Below are 10 films that contain lead. For each one, the table shows the minimum direct gap and electron affinity that come out of our LDA calculations in GPAW 26.7.0. Before these calculations, we relax the crystal structures with a different method, rev-vdW-DF2.

| crystal | film | minimum direct gap (eV) | electron affinity (eV) |
|---|---|---|---|
| SnPb2Se3(110) | 13 Å, Sn at the surface | 0.744 | 4.5 |
| ZnPbS2(110) | 8 Å, Zn at the surface | 0.737 | 5.4 |
| PbSnS2(110) | 8 Å, Sn at the surface | 1.221 | 4.1 |
| PbS(110) | 8 Å, Pb at the surface | 1.294 | 3.7 |
| PbSe(110) | 13 Å, Pb at the surface | 0.789 | 4.2 |
| GePbS2(110) | 8 Å, Ge at the surface | 0.833 | 4.8 |
| PbCl2(001) | 9 Å, Cl at the surface | 3.511 | 3.5 |
| Pb2BrCl3(001) | 9 Å, Br at the surface | 3.276 | 3.5 |
| GePb2Se3(110) | 13 Å, Ge at the surface | 0.474 | 5.0 |
| Pb2Cl3F(001) | 9 Å, F at the surface | 3.757 | 2.7 |

When the minimum direct gap goes up, the electron affinity mostly goes down. ZnPbS2(110) breaks this: its minimum direct gap is 0.737 eV against 0.474 eV for GePb2Se3(110), so it has the larger minimum direct gap, yet its electron affinity of 5.4 eV is larger than the 5.0 eV of GePb2Se3(110).